**Table of distance to the site's neighbours, density of states near the Fermi level, substitution energy and change in volume per atom for point defects in crystals that contain titanium**

For 15 point defects in crystals that contain titanium, the table gives the distance to the site's neighbours, density of states near the Fermi level, substitution energy and change in volume per atom as calculated with PBE using the unnamed plane-wave code.

| crystal | crystal structure | defect | mean distance to neighbours (Å) | DOS within 0.4 eV of the Fermi level (states/eV per atom) | substitution energy (eV) | change in volume (%) |
|---|---|---|---|---|---|---|
| Ti | hcp | Hf-doped, cell of 36 atoms | 2.9548 | 1.26 | 0.2 | 0.85 |
| Ti3Co2NiSi3 | Amm2 | Mg-doped, cell of 36 atoms | 2.8542 | 0.74 | 1.6 | 0.49 |
| Ti2TaVSi4 | Pmm2 | Nb-doped, cell of 32 atoms | 2.8197 | 0.57 | -0.2 | 1.21 |
| HfTiSi4 | C2/m | Y-doped, cell of 36 atoms | 2.8175 | 0.26 | 0.5 | 1.69 |
| Ti2Ta2Si3Ge | Pm | As-doped, cell of 32 atoms | 2.7741 | 0.58 | -0.1 | -0.27 |
| Ti9WGe6 | Amm2 | Si-doped, cell of 32 atoms | 2.7188 | 0.80 | -0.3 | -0.37 |
| TiSi | Pnma | Sb-doped, cell of 32 atoms | 2.7111 | 0.44 | 1.9 | 2.25 |
| TiPt3Si4 | Pm | Ge-doped, cell of 32 atoms | 2.6837 | 0.50 | 0.3 | 0.69 |
| HfTi3Si3Ge | Pm | Mo-doped, cell of 32 atoms | 2.6781 | 0.44 | 1.3 | -0.38 |
| ZrTi3Si4 | Cmc2_1 | Al-doped, cell of 32 atoms | 2.6556 | 0.43 | 0.8 | 0.80 |
| TiTaSi4 | C2/m | Ni-doped, cell of 36 atoms | 2.5848 | 0.33 | -1.5 | -1.08 |
| Hf3Ti2N5 | C2/m | O-doped, cell of 30 atoms | 2.3080 | 0.40 | -1.3 | 0.20 |
| Ti2NbAlC2 | P3m1 | Mo-doped, cell of 48 atoms | 2.2290 | 0.33 | 0.9 | -0.44 |
| Ti3WC4 | R-3m | Ta-doped, cell of 32 atoms | 2.1898 | 0.31 | 0.2 | 0.67 |
| Ti3NbAl2C2 | P3m1 | N-doped, cell of 32 atoms | 2.1375 | 0.38 | -1.4 | -0.57 |

Crystals with a higher density of states near the Fermi level tend to have a larger distance to the site's neighbours, though not in every case. Al-doped ZrTi3Si4 runs against this: its density of states near the Fermi level is higher than that of Y-doped HfTiSi4 (0.43 states/eV per atom against 0.26 states/eV per atom), yet its distance to the site's neighbours is smaller (2.6556 Å against 2.8175 Å). Likewise, Si-doped Ti9WGe6 does not follow the tendency relative to Nb-doped Ti2TaVSi4. Its density of states near the Fermi level is higher (0.80 states/eV per atom against 0.57 states/eV per atom), and its distance to the site's neighbours is nevertheless smaller (2.7188 Å against 2.8197 Å). Of the crystals listed, Hf-doped Ti has the highest density of states near the Fermi level, at 1.26 states/eV per atom, and Y-doped HfTiSi4 the lowest, at 0.26 states/eV per atom. All defects are treated as neutral. Their energies refer to atoms exchanged with the pure elements.